### Point defects in crystals that contain cadmium: maximum gap near the Fermi level and defect formation energy

This entry collects maximum gap near the Fermi level and defect formation energy of 14 point defects in crystals that contain cadmium. We calculated everything with r2SCAN, using the unnamed code.

```
crystal     crystal structure                                             defect  max. gap near the Fermi level (eV)  defect formation energy (eV)
Zn3CdSn2O8                 Pm                   O interstitial, cell of 29 atoms                                 1.3                         1.507
MgZnCdTe3                P3m1                  Cd interstitial, cell of 25 atoms                                 0.5                         2.246
MgZnCdO3                 P3m1  Mg-on-Zn antisite (site 2 of 2), cell of 36 atoms                                 0.9                        −2.469
In2CdSiAs4              I-42m                In-on-Si antisite, cell of 32 atoms                                 0.6                         0.489
ZnCdTe2                   R3m                       Zn vacancy, cell of 27 atoms                                 1.5                         2.689
Cd4SeS3                  P3m1          S vacancy (site 1 of 3), cell of 31 atoms                                 1.7                         3.107
Cd5Se4S                  Imm2        Cd vacancy (next to 4 Se), cell of 29 atoms                                 1.2                         3.886
Cd4Hg2Se5S                 Cm                   S interstitial, cell of 37 atoms                                 0.6                         1.276
CdSiSnO5                 C2/c                Si-on-Sn antisite, cell of 48 atoms                                 2.8                        −2.250
CdSnO3                    R32                       Sn vacancy, cell of 29 atoms                                 0.7                        11.118
Cd6Se5S                    R3   S-on-Se antisite (site 2 of 3), cell of 24 atoms                                 1.2                        −0.084
Cr2CdS4                spinel                        S vacancy, cell of 27 atoms                                 1.0                         3.245
ZnCd3O4                 P-43m                        O vacancy, cell of 31 atoms                                 1.3                         2.624
Zn5CdTeSe5                 Cm                  Se interstitial, cell of 37 atoms                                 1.4                         1.905
```

The Si-on-Sn antisite in CdSiSnO5 comes out with the largest maximum gap near the Fermi level, 2.8 eV. The smallest maximum gap near the Fermi level belongs to the Cd interstitial in MgZnCdTe3, at 0.5 eV. In this table, maximum gap near the Fermi level and defect formation energy don't show any clear relation. On average, the maximum gap near the Fermi level is 1.6 eV for the 3 crystals that contain tin and 1.1 eV for the others.